What follows is a table of maximum gap near the Fermi level, distance to the site's neighbours and change in volume per atom for 9 point defects in crystals that contain indium, all of it calculated with HISS in the unnamed plane-wave code.

| crystal | crystal structure | defect | max. gap near the Fermi level (eV) | mean distance to neighbours (Å) | change in volume (%) |
|---|---|---|---|---|---|
| InAgSe2 | I-42d | S-doped, cell of 40 atoms | 1.5 | 2.52 | -0.6 |
| In2S3 | R-3c | Ge-doped, cell of 30 atoms | 0.7 | 2.77 | 4.4 |
| InCuSe2 | I-42d | 25% Sb | 0.8 | 2.75 | 2.6 |
| In2CdO4 | spinel | 25% Ga | 3.7 | 2.03 | -4.6 |
| InAs | zinc blende | 12.5% Nb | 0.8 | 2.59 | -0.8 |
| In2O3 | R-3c | 3.57% Li | 1.7 | 2.17 | 0.0 |
| CuInS2 | I-42d | Sb-doped, cell of 32 atoms | 1.3 | 2.62 | 1.4 |
| In4CdP4S | R3m | Al-doped, cell of 40 atoms | 1.9 | 2.40 | -1.1 |
| InGaZnO4 | R3m | Sb-doped, cell of 28 atoms | 2.2 | 2.27 | 2.0 |

As a rule of thumb, the distance to the site's neighbours and the maximum gap near the Fermi level pull in opposite directions here: where the distance to the site's neighbours is larger, the maximum gap near the Fermi level tends to be smaller. The rule does not hold for Sb-doped CuInS2 compared with InAs with 12.5% Nb. Its distance to the site's neighbours is larger (2.62 Å versus 2.59 Å), but its maximum gap near the Fermi level is larger (1.3 eV versus 0.8 eV).

Of all the crystals in the table, In2CdO4 with 25% Ga has the largest maximum gap near the Fermi level, 3.7 eV. The smallest maximum gap near the Fermi level, 0.7 eV, belongs to Ge-doped In2S3. Averaging the maximum gap near the Fermi level gives 2.5 eV for the 3 crystals that contain oxygen and 1.2 eV for all the others.